**Crystals that contain zirconium: Young's modulus and elastic constant C11**

We report calculated Young's modulus and elastic constant C11 for 15 crystals that contain zirconium. Calculations used MACE-MPA-0 in MACE. The mean atomic masses listed are formula-based values, not calculation results.

```
crystal        structure  Young's modulus (GPa)  mean atomic mass (u)  C11 (GPa)
ZrSiSe            P4/nmm                  189.1                 66.09        247
ZrWS4                I-4                   10.8                 67.22         27
ZrCrRu2           P4/mmm                  174.2                 86.34        265
ZrC            NiAs type                  351.9                 51.62        445
ZrHfTiS6            P3m1                  134.5                 56.66        254
Zr10AlSnPb6        P-31m                  152.7                127.84        204
ZrHf7N8            P-6m2                  375.4                 90.79        475
Zr3HfSi4O4          I4mm                  250.7                 52.37        339
CaZrMoO6            P312                  100.8                 35.92        205
ZrS2               I-42d                   19.9                 51.78         23
ZrC          zinc blende                  135.6                 51.62        218
MgZr2P3Cl         P4/mmm                  139.9                 47.88        177
Zr6FeS2            P-62m                  144.1                 74.15        196
CaZrP2              R-3m                  134.1                 48.31        154
ZrVC2             P4/mmm                  376.9                 41.55        431
```

Among the listed crystals, elastic constant C11 is highest for ZrHf7N8 (475 GPa) and lowest for ZrS2 (23 GPa). Crystals with a higher elastic constant C11 tend to have a higher Young's modulus. For ZrHfTiS6 and Zr10AlSnPb6 the trend does not hold: ZrHfTiS6 has the higher elastic constant C11 (254 GPa, 204 GPa for Zr10AlSnPb6), and its Young's modulus of 134.5 GPa is lower than the 152.7 GPa of Zr10AlSnPb6. Averaged over the 4 crystals that contain sulfur, the elastic constant C11 is 125 GPa. The other crystals average 287 GPa.